The table lists the calculated minimum optical phonon frequency, elastic constant C12 and mean nearest-neighbour distance of 6 crystals of space group P-6m2, obtained with PET-MAD-S 1.6 in UPET 0.3.1.

```
crystal	min. optical phonon at Γ (cm⁻¹)	C12 (GPa)	mean nearest-neighbour distance (Å)
BaLiSb	79.4	16.4	3.082
Hf7Nb2	54.0	79.7	2.898
HfNbC2	158.5	124.3	2.268
NbW4MoC6	64.2	171.1	2.202
TaV2N3	173.3	136.7	2.106
Ga2CuSnN4	42.0	205.3	1.979
```

The crystals with a larger mean nearest-neighbour distance mostly have a lower elastic constant C12. NbW4MoC6 runs against this tendency: its mean nearest-neighbour distance is larger than that of TaV2N3 (2.202 Å vs. 2.106 Å), but its elastic constant C12 is higher (171.1 GPa vs. 136.7 GPa). In the table, the highest elastic constant C12 belongs to Ga2CuSnN4 (205.3 GPa) and the lowest elastic constant C12 to BaLiSb (16.4 GPa).